### Survey of linear thermal expansion coefficient at 300 K, minimum optical phonon frequency, entropy at 298 K and Grüneisen parameter across crystals that contain fluorine

Listed below are the linear thermal expansion coefficient at 300 K, minimum optical phonon frequency, entropy at 298 K and Grüneisen parameter of 7 crystals that contain fluorine, as obtained from calculations at the PBEsol level with VASP.

| crystal | structure | linear thermal expansion at 300 K (×10⁻⁶/K) | min. optical phonon at Γ (cm⁻¹) | entropy at 298 K (J/(K·mol of atoms)) | Grüneisen parameter at 300 K |
|---|---|---|---|---|---|
| CsCdF3 | cubic perovskite | 14 | 77.2 | 37 | 1.2 |
| Cs2NaYF6 | Fm-3m | 31 | 65.2 | 35 | 1.6 |
| CdPtF6 | R-3 | 16 | 112.7 | 27 | 0.5 |
| CaCdF4 | P4/mmm | 18 | 114.1 | 25 | 1.9 |
| RbMgF3 | cubic perovskite | 19 | 146.3 | 25 | 1.6 |
| LaOF | R-3m | 12 | 101.9 | 25 | 1.9 |
| GaF3 | R-3c | 20 | 137.3 | 22 | 0.7 |

Among the crystals in the table, RbMgF3 has the highest minimum optical phonon frequency, at 146.3 cm⁻¹, and Cs2NaYF6 has the lowest minimum optical phonon frequency, at 65.2 cm⁻¹. Crystals with a higher minimum optical phonon frequency tend to have a lower entropy at 298 K, although the trend is not without exceptions. An exception is CsCdF3. Its minimum optical phonon frequency (77.2 cm⁻¹) is higher than that of Cs2NaYF6 (65.2 cm⁻¹), yet its entropy at 298 K, 37 J/(K·mol of atoms), is higher than the 35 J/(K·mol of atoms) of Cs2NaYF6.